Arsenic-doped crystals: density of states near the Fermi level, change in volume per atom and distance to the site's neighbours

This page gathers density of states near the Fermi level, change in volume per atom and distance to the site's neighbours for 13 arsenic-doped crystals. None of these numbers are measured. They come from PBE+D3(BJ) calculations run in the unnamed code.

\begin{tabular}{lrrrrr}
\hline
crystal & crystal structure & defect & DOS within 0.4 eV of the Fermi level (states/eV per atom) & change in volume (\%) & mean distance to neighbours (Å) \\
\hline
WMo2SnTe8 & Pm & As-doped, cell of 24 atoms & 0.5 & -1.712 & 2.604 \\
PtTe2 & CdI2 type & As-doped, cell of 27 atoms & 0.3 & -1.436 & 2.591 \\
VSe2 & CdI2 type & As-doped, +1.5\% biaxial strain in the (0001) plane, cell of 24 atoms & 0.6 & -1.420 & 2.496 \\
Ti3Te2Se4 & P-3m1 & As-doped, cell of 36 atoms & 0.4 & -1.142 & 2.528 \\
ZrHfTe2Se2 & P3m1 & As-doped, cell of 24 atoms & 0.3 & -0.910 & 2.623 \\
HfTe2 & CdI2 type & As-doped, −2\% biaxial strain in the (0001) plane, cell of 27 atoms & 0.3 & -0.728 & 2.630 \\
NbMoSe4 & Pmma & As-doped, cell of 24 atoms & 0.5 & -0.582 & 2.589 \\
VPtTe2Se2 & Pm & As-doped, cell of 24 atoms & 0.5 & -0.056 & 2.565 \\
TiPdMoS6 & Cm & As-doped, cell of 27 atoms & 0.3 & -0.044 & 2.699 \\
TaW2MoS8 & Pmm2 & As-doped, cell of 24 atoms & 0.3 & 0.584 & 2.602 \\
Ti4Se7S & Pm & As-doped, cell of 48 atoms & 0.4 & 0.622 & 2.533 \\
ScVSe2S2 & P3m1 & As-doped, cell of 24 atoms & 0.5 & 0.910 & 2.495 \\
VWO4 & P-6m2 & As-doped, cell of 24 atoms & 0.4 & 5.850 & 2.562 \\
\hline
\end{tabular}

- The largest distance to the site's neighbours in the table belongs to As-doped TiPdMoS6 (2.699 Å). The smallest distance to the site's neighbours belongs to As-doped ScVSe2S2 (2.495 Å).
- If you compare pairs of crystals, the one with the larger distance to the site's neighbours mostly has the lower density of states near the Fermi level.
- The tendency does not hold for As-doped WMo2SnTe8 and As-doped Ti3Te2Se4. The distance to the site's neighbours of As-doped WMo2SnTe8 is 2.604 Å and that of As-doped Ti3Te2Se4 is 2.528 Å, but the density of states near the Fermi level of As-doped WMo2SnTe8 (0.5 states/eV per atom) is higher than that of As-doped Ti3Te2Se4 (0.4 states/eV per atom).
- As-doped NbMoSe4 is also an exception when compared with As-doped Ti4Se7S. Its distance to the site's neighbours is larger, 2.589 Å compared with 2.533 Å, while its density of states near the Fermi level is higher, 0.5 states/eV per atom compared with 0.4 states/eV per atom.
- The 4 crystals that contain vanadium have a mean distance to the site's neighbours of 2.530 Å. For the others the mean is 2.600 Å.